### Comparison of point defects in crystals that contain chromium by defect formation energy, density of states near the Fermi level, outward shift of the neighbours and maximum shift of a host atom

The table lists defect formation energy, density of states near the Fermi level, outward shift of the neighbours and maximum shift of a host atom for 9 point defects in crystals that contain chromium, calculated with r2SCAN in VASP.

```
crystal    crystal structure                                             defect  defect formation energy (eV)  DOS within 0.4 eV of the Fermi level (states/eV per atom)  mean outward shift of neighbours (Å)  max. shift of a host atom (Å)
Ti3CrN4               P4/mmm                       Cr vacancy, cell of 31 atoms                          0.72                                                      0.341                                  0.08                           0.10
Cr3Si                  Pm-3n                Cr-on-Si antisite, cell of 32 atoms                          2.75                                                      0.729                                  0.00                           0.02
CrO2                P4_2/mnm                        O vacancy, cell of 23 atoms                         -0.59                                                      0.304                                  0.20                           0.30
CrB                     Cmcm                 Cr-on-B antisite, cell of 24 atoms                          4.06                                                      0.625                                  0.10                           0.14
ZrCr2            cubic Laves                       Cr vacancy, cell of 23 atoms                          3.37                                                      1.038                                  0.01                           0.08
Cr6InSi                 Pm-3                       Si vacancy, cell of 31 atoms                          4.04                                                      0.722                                 -0.08                           0.08
CrAl                  P4/nmm                       Al vacancy, cell of 31 atoms                          2.56                                                      0.612                                 -0.03                           0.12
NbCr2MoN2               P4mm  Nb-on-Cr antisite (site 2 of 2), cell of 24 atoms                          0.03                                                      0.408                                  0.08                           0.08
Cr                       bcc                       Cr vacancy, cell of 31 atoms                          3.17                                                      0.691                                 -0.02                           0.03
```

The largest maximum shift of a host atom belongs to the O vacancy in CrO2 (0.30 Å), the smallest to the Cr-on-Si antisite in Cr3Si (0.02 Å). Sorting by maximum shift of a host atom roughly reverses the order by density of states near the Fermi level: the larger the maximum shift of a host atom, the lower the density of states near the Fermi level, on the whole. Not every pair follows the rule. The maximum shift of a host atom of the Cr-on-B antisite in CrB is larger than that of the Cr vacancy in Ti3CrN4, 0.14 Å against 0.10 Å, yet its density of states near the Fermi level, 0.625 states/eV per atom, is higher than that of the Cr vacancy in Ti3CrN4, 0.341 states/eV per atom. Another case: the Cr vacancy in ZrCr2 shows a larger maximum shift of a host atom than the Cr vacancy in Cr does (0.08 Å and 0.03 Å), and still its density of states near the Fermi level, at 1.038 states/eV per atom, is higher than the 0.691 states/eV per atom of the Cr vacancy in Cr. Each defect is neutral. Atoms removed or added are exchanged with the pure elements.